## Films with (001) faces: ionisation energy and minimum direct gap

Listed below are 11 films with (001) faces together with their ionisation energy and minimum direct gap. These values were obtained from calculations with r2SCAN performed in VASP. The atomic positions and cell shapes were taken from an earlier relaxation with PBE.

```
crystal        crystal structure                     film  ionisation energy (eV)  minimum direct gap (eV)
MgH2(001)                 rutile                   12.0 Å                    5.72                      4.7
HfO2(001)               I4_1/amd                   10.6 Å                    6.15                      4.2
Ba2TiO4(001)              I4/mmm                   20.2 Å                    3.32                      2.3
PbS(001)               rock salt                    9.0 Å                    4.65                      1.3
PbF2(001)                   Pnma                   15.7 Å                    6.79                      5.1
AgCl(001)              rock salt                   14.0 Å                    5.72                      2.8
Ba2Sr3O5(001)                  –  13 Å, Ba at the surface                    2.32                      1.9
Sc2AlN3(001)              I4/mmm                   13.1 Å                    3.21                      0.5
PtSiS(001)                 P2_13                   11.7 Å                    5.67                      0.9
CdO(001)               rock salt                   11.9 Å                    5.07                      1.3
ScN(001)               rock salt                    9.0 Å                    3.68                      0.5
```

Although the ionisation energy of AgCl(001), 5.72 eV, was close to that of PtSiS(001), 5.67 eV, their minimum direct gap differed markedly, at 2.8 eV and 0.9 eV. On the whole, the minimum direct gap increased with the ionisation energy, so that crystals with a higher ionisation energy mostly had a larger minimum direct gap. This did not hold for PtSiS(001) and Ba2TiO4(001). The ionisation energy of PtSiS(001), 5.67 eV, exceeded that of Ba2TiO4(001), 3.32 eV, but the minimum direct gap of PtSiS(001) was smaller, at 0.9 eV against 2.3 eV. ScN(001) and Ba2Sr3O5(001) also departed from the tendency: the ionisation energy of ScN(001) was higher (3.68 eV compared with 2.32 eV), but its minimum direct gap (0.5 eV) was smaller than the minimum direct gap of Ba2Sr3O5(001) (1.9 eV).